**Calculated change in volume per atom and distance to the site's neighbours of point defects in crystals that contain nitrogen**

The change in volume per atom and distance to the site's neighbours listed here for 10 point defects in crystals that contain nitrogen are calculated values (PET-MAD-S 1.6, UPET 0.3.1).

| crystal | crystal structure | defect | change in volume (%) | mean distance to neighbours (Å) |
|---|---|---|---|---|
| WMoN2 | P3m1 | 25% Sn | 6.876 | 2.659 |
| PaN | rock salt | Y-doped, cell of 54 atoms | -0.255 | 2.479 |
| Zr2HfTiN4 | P2/m | 12.5% W, +1.2% biaxial strain in the (001) plane | -0.642 | 2.277 |
| WMo3N4 | P-3m1 | 25% O | 1.075 | 2.265 |
| Zr3NbN4 | Cmmm | C-doped, cell of 32 atoms | 0.477 | 2.242 |
| WN | WC type | 5.56% Mo | -0.052 | 2.213 |
| W2MoN3 | R32 | 25% Ta | 1.309 | 2.208 |
| TiMoN2 | P-6m2 | 25% C, +0.8% biaxial strain in the (0001) plane | 0.567 | 2.172 |
| AlGaIn2N4 | I-4 | Si-doped, cell of 32 atoms | -3.283 | 1.818 |
| Mg2PN3 | Cmc2_1 | 25% As | 2.729 | 1.784 |

The largest distance to the site's neighbours belongs to WMoN2 with 25% Sn, at 2.659 Å, and the smallest distance to the site's neighbours to Mg2PN3 with 25% As, at 1.784 Å. No pattern connecting change in volume per atom and distance to the site's neighbours emerges from this table.